Change in volume per atom, maximum gap near the Fermi level and distance to the site's neighbours, computed for silicon-doped crystals

For 15 silicon-doped crystals, this entry gives change in volume per atom, maximum gap near the Fermi level and distance to the site's neighbours as obtained from r2SCAN+rVV10 calculations in the unnamed plane-wave code.

| crystal | crystal structure | defect | change in volume (%) | max. gap near the Fermi level (eV) | mean distance to neighbours (Å) |
|---|---|---|---|---|---|
| AlPO4 | I-4 | Si-doped, cell of 30 atoms | 0.83 | 6.2 | 1.624 |
| Al2PbO4 | Ama2 | Si-doped, cell of 42 atoms | −0.58 | 4.2 | 1.628 |
| InAlN2 | P3m1 | Si-doped, +1.5% biaxial strain in the (0001) plane, cell of 36 atoms | −1.56 | 1.6 | 1.790 |
| ScAlGaInO6 | R3 | Si-doped, cell of 40 atoms | 0.13 | 3.6 | 1.832 |
| Ca2SnO4 | Pbam | Si-doped, cell of 28 atoms | −3.80 | 3.4 | 1.880 |
| Ga2InP3 | I-4m2 | Si-doped, cell of 30 atoms | −2.08 | 1.8 | 2.277 |
| Ga2AsP | R3m | Si-doped, cell of 32 atoms | −0.24 | 1.2 | 2.370 |
| ZnGeP2 | I-42d | Si-doped, cell of 32 atoms | 0.42 | 1.0 | 2.373 |
| GaAlAs2 | Pmn2_1 | Si-doped, cell of 32 atoms | 0.08 | 1.5 | 2.408 |
| GeSe | Pnma | Si-doped, cell of 32 atoms | −0.41 | 1.0 | 2.456 |
| Ga3In4AsP6 | Cm | Si-doped, cell of 28 atoms | 0.51 | 1.2 | 2.480 |
| Al6Ge5 | R-3c | Si-doped, cell of 66 atoms | −0.21 | 0.7 | 2.568 |
| MgTe | wurtzite | Si-doped, cell of 36 atoms | −0.53 | 1.6 | 2.711 |
| GeSb4Te7 | P-3m1 | Si-doped, cell of 48 atoms | −1.84 | 0.2 | 2.967 |
| GeBi2Te4 | R-3m | Si-doped, cell of 28 atoms | −2.74 | 0.5 | 2.993 |

Of the crystals listed, Si-doped GeBi2Te4 has the largest distance to the site's neighbours, 2.993 Å, and Si-doped AlPO4 the smallest, 1.624 Å. A larger distance to the site's neighbours goes, on the whole, with a smaller maximum gap near the Fermi level.

Si-doped MgTe runs against this tendency: its distance to the site's neighbours of 2.711 Å is larger than that of Si-doped ZnGeP2 (2.373 Å), yet its maximum gap near the Fermi level, 1.6 eV, is larger than the 1.0 eV of Si-doped ZnGeP2. The 3 crystals that contain tellurium have a mean distance to the site's neighbours of 2.890 Å. The others average 2.140 Å.